Computed volume per atom and minimum direct gap across crystals of four elements

Below are the volume per atom and minimum direct gap for 16 crystals of four elements, calculated with PBE+D3(BJ) as implemented in CP2K 2026.2. The mean atomic mass is included for reference and follows from the formula, not from any calculation.

```
crystal     structure  volume per atom (Å³)  minimum direct gap (eV)  mean atomic mass (u)
AlInSbAs         Pmm2                 28.78                    0.187                    85
Ga2InB2As5      I-4m2                 19.95                    0.203                    65
Al2In4SbP5         Pm                 25.09                    0.223                    66
AlGaSbAs         Pmm2                 26.00                    0.335                    73
GaIn2AsP2       I-4m2                 24.81                    0.342                    73
Ga2InB2P5       I-4m2                 17.27                    0.427                    43
AlBAsN            R3m                 12.35                    0.728                    32
LaBiS2O        P4/nmm                 22.73                    0.882                    86
Al2GaInP4        P3m1                 21.52                    1.104                    45
KLuSn2O6       P4/mmm                 13.31                    1.560                    55
Ga2InB2N5       I-4m2                  9.74                    1.563                    35
SrSnNCl           R3m                 22.65                    1.569                    64
Al2GaAsP2        P3m1                 21.16                    1.692                    43
LuAgSeS        I4_1md                 21.78                    1.819                    98
BaBiBrO2         I4mm                 23.11                    2.050                    92
Cs2CdPbBr6      Fm-3m                 37.85                    2.472                   106
```

Sorting by minimum direct gap tells little about the mean atomic mass here, as the two do not appear to be related. The mean minimum direct gap is 0.248 eV over the 3 crystals that contain antimony and 1.262 eV over the others.

Looking at the minimum direct gap, the extremes are Cs2CdPbBr6 at 2.472 eV and AlInSbAs at 0.187 eV. For Ga2InB2N5 1.563 eV, Ga2InB2P5 0.427 eV, Ga2InB2As5 0.203 eV the minimum direct gap goes down with each step down the group.